## Table of mean nearest-neighbour distance and density for crystals of space group Pm

For 7 crystals of space group Pm, we worked out the mean nearest-neighbour distance and density. The method was SevenNet-0, and the program was SevenNet 0.13.0. The table shows the values. The mean atomic mass is fixed by the formula. The calculations do not change it.

| crystal | mean nearest-neighbour distance (Å) | mean atomic mass (u) | density (g/cm³) |
|---|---|---|---|
| ScAlB2N4 | 1.65 | 18.70 | 3.625 |
| Al2GaInN4 | 1.95 | 36.82 | 5.010 |
| Ga3InN4 | 1.99 | 47.50 | 6.190 |
| Ga3InP4 | 2.40 | 55.99 | 4.202 |
| Ga3InAs4 | 2.51 | 77.96 | 5.137 |
| PdPt3Si4 | 2.44 | 100.50 | 10.876 |
| Hg4Te2SeS | 2.69 | 146.07 | 7.359 |

Of all the crystals, Hg4Te2SeS has the largest mean nearest-neighbour distance (2.69 Å). ScAlB2N4 has the smallest mean nearest-neighbour distance (1.65 Å). The mean atomic mass and the mean nearest-neighbour distance tend to rise together. A crystal with a higher mean atomic mass usually has a larger mean nearest-neighbour distance too. PdPt3Si4 does not fit the trend when compared with Ga3InAs4. It has the higher mean atomic mass of the two (100.50 u and 77.96 u). However, its mean nearest-neighbour distance is smaller (2.44 Å and 2.51 Å). In the series Ga3InN4 1.99 Å, Ga3InP4 2.40 Å, Ga3InAs4 2.51 Å, one element moves down its group. The mean nearest-neighbour distance goes up every time.